I calculated estimated Vickers hardness, elastic constant C33, formation energy and elastic constant C44 for 16 crystals that contain arsenic with MACE-MPA-0, using MACE 0.3.16. The results are collected in the table below.

| crystal | estimated Vickers hardness (GPa) | C33 (GPa) | formation energy (eV/atom) | C44 (GPa) |
|---|---|---|---|---|
| Al2AsP (R3m) | 5.9 | 162.3 | -0.551 | 35 |
| Al3As2P (P3m1) | 5.6 | 155.6 | -0.524 | 33 |
| Al4GaAs3P2 (I-4m2) | 5.8 | 113.2 | -0.499 | 52 |
| Ga5As2P3 (R3m) | 6.1 | 143.7 | -0.393 | 36 |
| AlGa5As5P (P3m1) | 5.2 | 153.8 | -0.383 | 29 |
| Ga5As4P (R3m) | 5.5 | 132.8 | -0.362 | 32 |
| GaAs (wurtzite) | 4.8 | 140.6 | -0.351 | 26 |
| AlIn2As2P (P3m1) | 3.9 | 115.9 | -0.300 | 22 |
| GaInAs2 (R3m) | 3.5 | 105.2 | -0.269 | 20 |
| GaIn3As4 (P3m1) | 3.6 | 108.8 | -0.260 | 21 |
| In3As2P (P3m1) | 3.5 | 102.2 | -0.237 | 20 |
| In6SbAs5 (P3m1) | 2.9 | 86.3 | -0.213 | 16 |
| Ga4In4Sb3As5 (P3m1) | 3.5 | 101.7 | -0.206 | 21 |
| In4SbAsP2 (I-42m) | 3.2 | 69.9 | -0.185 | 30 |
| In8Sb3As3P2 (P3m1) | 3.0 | 90.5 | -0.167 | 18 |
| AlIn3As3N (P3m1) | 3.9 | 119.2 | -0.113 | 22 |

The highest estimated Vickers hardness in the table belongs to Ga5As2P3 (6.1 GPa), the lowest to In6SbAs5 (2.9 GPa). In most cases I see a higher estimated Vickers hardness go along with a higher elastic constant C33. An exception is GaAs: its elastic constant C33 (140.6 GPa) is higher than that of Al4GaAs3P2 (113.2 GPa), yet its estimated Vickers hardness (4.8 GPa) is lower than that of Al4GaAs3P2 (5.8 GPa). Among the entries, 9 crystals contain indium. Their mean estimated Vickers hardness comes to 3.4 GPa, while the remaining crystals give 5.6 GPa.